### Calculated density, bulk modulus and shear modulus for crystals of three elements

The values in the following table, the density, bulk modulus and shear modulus of 12 crystals of three elements, were obtained from PBE calculations in CP2K 2026.2.

| crystal | density (g/cm³) | bulk modulus (GPa) | shear modulus (GPa) |
|---|---|---|---|
| TiWO4 (Cmmm) | 7.428 | 230.8 | 104.00 |
| Al2CuRh (Heusler) | 6.734 | 153.5 | 48.37 |
| CaSnO3 (cubic perovskite) | 5.063 | 132.4 | 82.14 |
| ZrTaGe2 (R-3m) | 8.967 | 129.6 | 58.52 |
| Al4AsP3 (R3m) | 2.655 | 78.0 | 46.24 |
| LiZnAs (half-Heusler) | 4.579 | 54.1 | 39.67 |
| LaSn2Pb (P4/mmm) | 8.204 | 51.2 | 21.59 |
| Ca3Se2S (P-6m2) | 3.307 | 49.5 | 30.51 |
| Pb4Se3S (Pm-3m) | 7.655 | 47.8 | 28.20 |
| Ba3Sc2S6 (I4/mmm) | 3.687 | 47.8 | 23.70 |
| Tl3BrCl2 (P-6m2) | 5.847 | 16.6 | 5.28 |
| Rb4SnS4 (P-43m) | 3.013 | 12.9 | 5.92 |

Crystals with a higher bulk modulus tend to have a higher shear modulus as well. One exception is LaSn2Pb, which has a higher bulk modulus than Pb4Se3S (51.2 GPa against 47.8 GPa) but a lower shear modulus (21.59 GPa against 28.20 GPa).

Among the crystals, 4 contain sulfur. Their bulk modulus averages 39.5 GPa, while that of the others averages 105.8 GPa. The highest bulk modulus belongs to TiWO4 (230.8 GPa) and the lowest to Rb4SnS4 (12.9 GPa).